Values of distance to the site's neighbours and density of states near the Fermi level were calculated for 14 point defects in crystals that contain silver using r2SCAN in VASP and are tabulated here.

| crystal | crystal structure | defect | mean distance to neighbours (Å) | DOS within 0.4 eV of the Fermi level (states/eV per atom) |
|---|---|---|---|---|
| Ag5Pb2O6 | P-31m | Cl-doped, cell of 26 atoms | 2.764 | 0.08 |
| LaAl3Ag | I4mm | Sn-doped, cell of 45 atoms | 2.793 | 0.27 |
| Ag3Hg | Cu3Au type | Ga-doped, cell of 32 atoms | 2.902 | 0.26 |
| InAgSe2 | R-3m | 14.3% Zn | 2.704 | 0.36 |
| AgSnSe2 | R-3m | 14.3% Ti | 2.625 | 0.28 |
| Al5Ag | C2/m | Zn-doped, cell of 36 atoms | 2.825 | 0.35 |
| Ag2F | CdI2 type | Au-doped, cell of 27 atoms | 2.726 | 0.11 |
| Ag | P6_3/mmc | 25% Pt | 2.853 | 0.33 |
| Li2AgP | P6_3/mmc | 25% Cd | 2.919 | 0.19 |
| Ag12Sn3Sb | Pmm2 | 4.17% Mg | 2.998 | 0.24 |
| AgAu3 | Cu3Au type | Mg-doped, cell of 32 atoms | 2.891 | 0.28 |
| Ag3Sb | Pmm2 | 4.17% Zn | 3.002 | 0.28 |
| Ag2Au | CdI2 type | 25% In | 3.006 | 0.27 |
| Ag2Pt3 | C2/m | 12.5% Cd | 2.849 | 0.74 |

In this set, the density of states near the Fermi level does not follow the distance to the site's neighbours in any clear way.